## Data for crystals that contain tantalum: bulk modulus, volume per atom and shear modulus

The table lists the bulk modulus, volume per atom and shear modulus of 11 crystals that contain tantalum, calculated with MACE-MPA-0 in MACE.

```
crystal      structure  bulk modulus (GPa)  volume per atom (Å³)  shear modulus (GPa)
ZrTaCu            I4mm               121.3                17.637                   31
TaNiWMo          F-43m               253.1                15.163                   43
Ba2TaSnO6         R-3m                81.7                15.386                   55
Ta4Nb4SiCN4       C222               260.0                12.995                   59
TaWCN               Cm               361.1                10.620                  144
Sc2TaNbO8           P2               162.2                12.020                   65
TiTa2NbO8          P-1               213.3                11.820                   75
LuTaO4           I-4m2               169.7                14.453                   49
TiTaO4          P2_1/c               228.9                10.495                   83
HfTa3O8         I4/mmm               300.2                10.553                   75
Li3TaTe2Se2         Cc                13.3                34.012                    7
```

Of the crystals listed, Li3TaTe2Se2 has the largest volume per atom (34.012 Å³) and TiTaO4 the smallest (10.495 Å³). The table shows a broad inverse relation between shear modulus and volume per atom: a higher shear modulus usually accompanies a smaller volume per atom. Counter to this, Ba2TaSnO6 combines a higher shear modulus than TaNiWMo (55 GPa against 43 GPa) with a larger volume per atom (15.386 Å³ against 15.163 Å³).